Table of minimum direct gap and mean nearest-neighbour distance: sheets that contain hafnium

The table gives minimum direct gap and mean nearest-neighbour distance for 12 sheets that contain hafnium, calculated with r2SCAN+rVV10 in VASP.

| crystal | form | minimum direct gap (eV) | mean nearest-neighbour distance (Å) |
|---|---|---|---|
| Zr2HfSnSe8 | single layer | 1.129 | 2.67 |
| HfTiSe2S2 | 2 layers | 0.388 | 2.50 |
| HfSe2 | 4 layers | 1.762 | 2.67 |
| HfSnO3 | 2 layers | 3.665 | 2.09 |
| Hf2TiS6 | single layer | 1.419 | 2.47 |
| HfSeS | 3 layers | 1.864 | 2.58 |
| ZrHfSn2S8 | single layer | 1.862 | 2.54 |
| Hf2BrN2F | single layer | 2.842 | 2.27 |
| Hf2BrN2Cl | single layer | 2.816 | 2.34 |
| Hf2IBrN2 | single layer | 2.620 | 2.41 |
| ZrHfSn2Se8 | single layer | 1.297 | 2.67 |
| HfTeSe | single layer | 0.988 | 2.74 |

- Broadly, as the mean nearest-neighbour distance rises here, the minimum direct gap falls.
- HfSe2 goes against this. Its mean nearest-neighbour distance is larger than that of HfTiSe2S2 (2.67 Å against 2.50 Å), yet its minimum direct gap is larger (1.762 eV against 0.388 eV).
- HfSeS is another exception. It has the larger mean nearest-neighbour distance (2.58 Å against 2.47 Å for Hf2TiS6), yet its minimum direct gap is larger, at 1.864 eV against 1.419 eV.
- The smallest minimum direct gap is that of HfTiSe2S2, 0.388 eV. The largest is that of HfSnO3, 3.665 eV.